The surface energy, work function and band gap of 16 films that contain oxygen were calculated with PBE in VASP and are gathered in the table that follows.

```
crystal         crystal structure    film  surface energy (J/m²)  work function (eV)  band gap (eV)
Ti2O(10-10)             CdI2 type  12.9 Å                  2.592                 3.6           0.00
HfSnO4(010)                  Cmmm   3.4 Å                  1.921                 5.9           0.00
MgZn3O4(11-20)               R-3m   4.6 Å                  1.665                 4.7           0.00
IrO2(110)                  rutile  12.8 Å                  1.437                 6.1           0.00
Ta3WO8(010)                  Cmmm   3.5 Å                  1.182                 5.1           0.00
TaPO(010)                  P2_1/c   8.5 Å                  1.147                 4.5           0.00
TaWO4(010)                   Cmmm   7.1 Å                  1.127                 5.2           0.00
HfNbO4(001)                I4_1/a   7.8 Å                  0.885                 3.7           0.00
MnO2(100)                  rutile  11.1 Å                  0.876                 6.9           0.00
Li2VO3(010)                    Cc  12.7 Å                  0.858                 4.8           0.00
Fe2NiNO(110)                 I4mm   4.0 Å                  0.759                 4.4           0.00
LiTiO2(110)                P4/mmm   6.3 Å                  0.749                 2.3           0.00
Sr4Bi2O(100)               I4/mmm  12.6 Å                  0.697                 2.9           0.00
CuO(101)                 P4_2/mmc  10.2 Å                  0.593                 5.5           0.00
CoPdSeO(11-20)                R3m   9.5 Å                  0.308                 5.0           0.00
FeH4Cl2O2(110)               C2/m   5.8 Å                  0.089                 4.1           0.00
```

The surface energy ranges from 0.089 J/m² for FeH4Cl2O2(110) to 2.592 J/m² for Ti2O(10-10). The work function and the surface energy show no clear relation in this table.